### Computed lattice parameter a and formation energy of selected crystals of space group Pm-3n

We calculated the lattice parameter a and formation energy of 7 crystals of space group Pm-3n with LDA in VASP 6.6.1, and the table summarizes the results. The mean atomic mass is included for reference. It is fixed by the formula, not computed.

| crystal | a (Å) | mean atomic mass (u) | formation energy (eV/atom) |
|---|---|---|---|
| V3Ni | 4.570 | 52.88 | -0.17 |
| V3Pd | 4.710 | 64.81 | -0.15 |
| V3Pt | 4.720 | 86.98 | -0.45 |
| Mo3Si | 4.842 | 78.98 | -0.37 |
| AgMo3 | 4.957 | 98.93 | 0.34 |
| Nb3Ir | 5.106 | 117.73 | -0.40 |
| Ta3Sn | 5.228 | 165.39 | -0.08 |

The lattice parameter a is largest for Ta3Sn (5.228 Å) and smallest for V3Ni (4.570 Å). The mean atomic mass and the lattice parameter a tend to go together in this table: a higher mean atomic mass usually comes with a larger lattice parameter a. The trend does not hold for V3Pt and Mo3Si. The mean atomic mass is 86.98 u for V3Pt and 78.98 u for Mo3Si, while the lattice parameter a is 4.720 Å and 4.842 Å respectively, so the lattice parameter a of V3Pt is smaller. If we separate out the 3 crystals that contain vanadium, their mean lattice parameter a comes to 4.667 Å, against 5.033 Å for the rest.